### Crystals that contain molybdenum, with calculated degree of spin polarisation near the Fermi level and density of states near the Fermi level

Calculations with PBE in FLEUR gave the degree of spin polarisation near the Fermi level and density of states near the Fermi level shown here. The table contains 14 crystals that contain molybdenum. These calculations start from structures relaxed with PBEsol.

\begin{tabular}{lrr}
\hline
crystal & degree of spin polarisation (\%) & DOS within 0.2 eV of the Fermi level (states/eV per atom) \\
\hline
CoMo3 (Immm) & 22 & 1.04 \\
TiAl4Ag2Mo (P4/mmm) & 19 & 0.55 \\
MnMo3P4 (P-6m2) & 4 & 0.49 \\
MnMo (Cmmm) & 39 & 0.96 \\
In6FeMo (C2/m) & 45 & 0.57 \\
Co2Mo (cubic Laves) & 24 & 1.62 \\
ScMnCoMo (P4mm) & 69 & 0.87 \\
Ta4CoRuMo2 (R-3m) & 45 & 0.46 \\
CrMoC2 (R-3m) & 28 & 0.52 \\
FeMo7 (Im-3m) & 15 & 0.67 \\
CoMoSi4 (Cmmm) & 4 & 0.59 \\
CrMoBiSb3 (Pm) & 26 & 0.77 \\
Mn2PtMo (F-43m) & 10 & 1.13 \\
TiCo3Pt3Mo (P-4m2) & 17 & 0.72 \\
\hline
\end{tabular}

The density of states near the Fermi level varies without a clear pattern when the crystals are compared by degree of spin polarisation near the Fermi level.